Calculations with PBE in VASP give the minimum direct gap, density and volume per atom of the 10 crystals that contain strontium listed in the table below. The mean atomic mass needs no calculation of this kind, since the formula determines it.

| crystal | structure | minimum direct gap (eV) | mean atomic mass (u) | density (g/cm³) | volume per atom (Å³) |
|---|---|---|---|---|---|
| CsSrI2Cl | P4/mmm | 4.088 | 102 | 3.50 | 48.419 |
| SrMgI4 | R-3m | 2.161 | 103 | 4.28 | 40.074 |
| SrCaTeS | R3m | 2.289 | 72 | 3.96 | 30.147 |
| Sr3AlAs3 | Cmce | 0.971 | 74 | 4.17 | 29.270 |
| Sr2HfO4 | I4/mmm | 3.846 | 60 | 6.39 | 15.513 |
| SrZr2PbO6 | I4mm | 3.456 | 57 | 6.42 | 14.821 |
| Ba2SrHf3O9 | P4/mmm | 3.872 | 69 | 7.89 | 14.610 |
| Ba2SrTi3O9 | Cm | 2.570 | 43 | 5.53 | 13.010 |
| Sr2TiSnO6 | C2/m | 2.777 | 44 | 5.60 | 12.987 |
| Sr2TaGaO6 | C2/m | 4.064 | 52 | 6.84 | 12.674 |

Of all the crystals in the table, CsSrI2Cl has the largest volume per atom, 48.419 Å³, and Sr2TaGaO6 the smallest, 12.674 Å³. The mean atomic mass tends to follow the volume per atom. Crystals whose volume per atom is larger mostly show a higher mean atomic mass, though not in every case. The tendency does not hold for Ba2SrTi3O9 and Sr2TaGaO6. Here the crystal with the larger volume per atom, Ba2SrTi3O9 (13.010 Å³ against 12.674 Å³), has the lower mean atomic mass: 43 u against 52 u. Among the 6 crystals that contain oxygen, the mean volume per atom is 13.936 Å³. The remaining crystals have a mean of 36.977 Å³.